**Crystals of space group R3m that contain antimony: maximum zone-centre phonon frequency without LO shift, density and minimum optical phonon frequency**

The maximum zone-centre phonon frequency without LO shift, density and minimum optical phonon frequency given here for 12 crystals of space group R3m that contain antimony come from PBEsol calculations in VASP 6.6.1.

<table>
<tr><th>crystal</th><th>max. phonon at Γ, no LO shift (cm⁻¹)</th><th>density (g/cm³)</th><th>min. optical phonon at Γ (cm⁻¹)</th></tr>
<tr><td>AlSbAsN</td><td>677.63</td><td>4.89</td><td>-91</td></tr>
<tr><td>Al2Ga3Sb2As3</td><td>363.06</td><td>4.82</td><td>37</td></tr>
<tr><td>Al5Sb3P2</td><td>430.30</td><td>3.65</td><td>40</td></tr>
<tr><td>Al2Ga2SbAs3</td><td>355.65</td><td>4.62</td><td>42</td></tr>
<tr><td>GaInSbAs</td><td>240.05</td><td>5.57</td><td>42</td></tr>
<tr><td>GaHgSbS</td><td>310.57</td><td>6.51</td><td>28</td></tr>
<tr><td>Bi3Sb</td><td>129.27</td><td>9.32</td><td>49</td></tr>
<tr><td>In5Sb3P2</td><td>299.02</td><td>5.40</td><td>25</td></tr>
<tr><td>ZnAlSbTe</td><td>319.88</td><td>4.95</td><td>44</td></tr>
<tr><td>Ga4SbAsP2</td><td>349.30</td><td>4.90</td><td>40</td></tr>
<tr><td>Li3SbTe3S</td><td>401.12</td><td>3.50</td><td>26</td></tr>
<tr><td>Al4GaSb2P3</td><td>437.53</td><td>3.60</td><td>37</td></tr>
</table>

Bi3Sb has the highest density in the table (9.32 g/cm³), Li3SbTe3S the lowest density (3.50 g/cm³). Maximum zone-centre phonon frequency without LO shift and density tend to run opposite ways: a higher maximum zone-centre phonon frequency without LO shift mostly means a lower density.

AlSbAsN and Li3SbTe3S run against the tendency. AlSbAsN has the higher maximum zone-centre phonon frequency without LO shift, 677.63 cm⁻¹ against 401.12 cm⁻¹, yet the higher density, 4.89 g/cm³ against 3.50 g/cm³. Averaged over the 6 crystals that contain aluminium, the density is 4.42 g/cm³. Over the others it is 5.87 g/cm³. Where a frequency in the table is negative, the mode is imaginary and the structure as given is not stable.